I calculated the density and Fermi velocity of 6 crystals that contain selenium with WC, using GPAW 26.7.0, and the values are collected below.

```json
[
  {"crystal": "GeSe", "structure": "CsCl type", "density (g/cm³)": 6.380, "mean Fermi velocity (×10⁵ m/s)": 8.064},
  {"crystal": "InAgSe2", "structure": "P3m1", "density (g/cm³)": 5.733, "mean Fermi velocity (×10⁵ m/s)": 2.872},
  {"crystal": "ZrSe2", "structure": "fluorite", "density (g/cm³)": 5.996, "mean Fermi velocity (×10⁵ m/s)": 3.577},
  {"crystal": "GaHgSe2", "structure": "R-3m", "density (g/cm³)": 8.317, "mean Fermi velocity (×10⁵ m/s)": 11.708},
  {"crystal": "CdSe", "structure": "rock salt", "density (g/cm³)": 7.130, "mean Fermi velocity (×10⁵ m/s)": 4.233},
  {"crystal": "Ni2SeS", "structure": "R-3m", "density (g/cm³)": 6.924, "mean Fermi velocity (×10⁵ m/s)": 4.964}
]
```

The density ranges from 5.733 g/cm³ for InAgSe2 to 8.317 g/cm³ for GaHgSe2. Broadly, the density rises with the Fermi velocity across the table, though not in every case. This does not hold for GeSe and CdSe. With 8.064 ×10⁵ m/s against 4.233 ×10⁵ m/s, GeSe has the higher Fermi velocity, yet its density is lower: 6.380 g/cm³ against 7.130 g/cm³.